**Results for crystals of two elements: density of states near the Fermi level and Fermi velocity**

Listed below are the density of states near the Fermi level and Fermi velocity of 11 crystals of two elements, each of them calculated at the AM05 level with Quantum ESPRESSO 7.5. Structural relaxation had been performed earlier with r2SCAN, and the resulting crystal structures were used as they were.

| crystal | structure | DOS within 0.2 eV of the Fermi level (states/eV per atom) | mean Fermi velocity (×10⁵ m/s) |
|---|---|---|---|
| ZrCu | CsCl type | 1.402 | 3.0 |
| TaW3 | Cu3Au type | 1.355 | 3.7 |
| NbRh | Pmma | 1.022 | 4.0 |
| Ca3In | Fm-3m | 0.707 | 4.2 |
| ZrSi | Cmmm | 0.486 | 4.3 |
| NiB | Cmcm | 0.289 | 4.5 |
| BaSi2 | CdI2 type | 0.336 | 5.7 |
| YTe | rock salt | 0.600 | 7.6 |
| YSe | rock salt | 0.511 | 8.2 |
| YO | rock salt | 0.397 | 8.6 |
| YS | rock salt | 0.455 | 8.7 |

As a rough tendency, rather than a strict rule, the Fermi velocity is lower for those crystals whose density of states near the Fermi level is higher. YSe runs against this tendency: its density of states near the Fermi level of 0.511 states/eV per atom is higher than that of NiB (0.289 states/eV per atom), yet its Fermi velocity, 8.2 ×10⁵ m/s, is higher than the 4.5 ×10⁵ m/s found for NiB.

The series YO 0.397 states/eV per atom, YS 0.455 states/eV per atom, YSe 0.511 states/eV per atom, YTe 0.600 states/eV per atom replaces one element by its heavier counterparts in the same group, and with each replacement the density of states near the Fermi level increases. Of all the crystals listed, ZrCu shows the highest density of states near the Fermi level (1.402 states/eV per atom), while the lowest density of states near the Fermi level belongs to NiB (0.289 states/eV per atom).